We calculated the effective hole mass, band gap and density of 10 crystals that contain lutetium with PBEsol, running the calculations in the unnamed code. The table gathers the results.

| crystal | structure | hole mass (mₑ) | band gap (eV) | density (g/cm³) |
|---|---|---|---|---|
| KLuCdH6 | P3m1 | 0.3 | 0.61 | 5.8 |
| KLuMgH6 | P3m1 | 0.3 | 1.23 | 4.5 |
| Lu2GeTe | I-42d | 0.4 | 0.33 | 6.6 |
| Lu2S3 | R-3c | 0.5 | 2.27 | 6.4 |
| RbLuAsI | R3m | 0.7 | 1.93 | 5.8 |
| Lu4S5O | C2 | 0.9 | 2.18 | 6.9 |
| LuYAl2O6 | Pmma | 1.0 | 4.47 | 6.9 |
| LuScAl2O6 | P2_1/c | 1.1 | 3.08 | 5.6 |
| Lu2ScAlO6 | P-6m2 | 1.5 | 2.88 | 7.1 |
| Ba3Lu2O6 | I4/mmm | 1.7 | 2.40 | 7.4 |

For density, the table runs from 4.5 g/cm³ for KLuMgH6 up to 7.4 g/cm³ for Ba3Lu2O6. A crystal with a larger effective hole mass will, more often than not, also have a higher density. Not every pair follows this rule. LuScAl2O6 has a larger effective hole mass than Lu2GeTe (1.1 mₑ against 0.4 mₑ), yet its density is lower: 5.6 g/cm³ against 6.6 g/cm³. Splitting the table helps here. Crystals that contain oxygen, 5 in all, average 6.8 g/cm³ in density, and the rest average 5.8 g/cm³.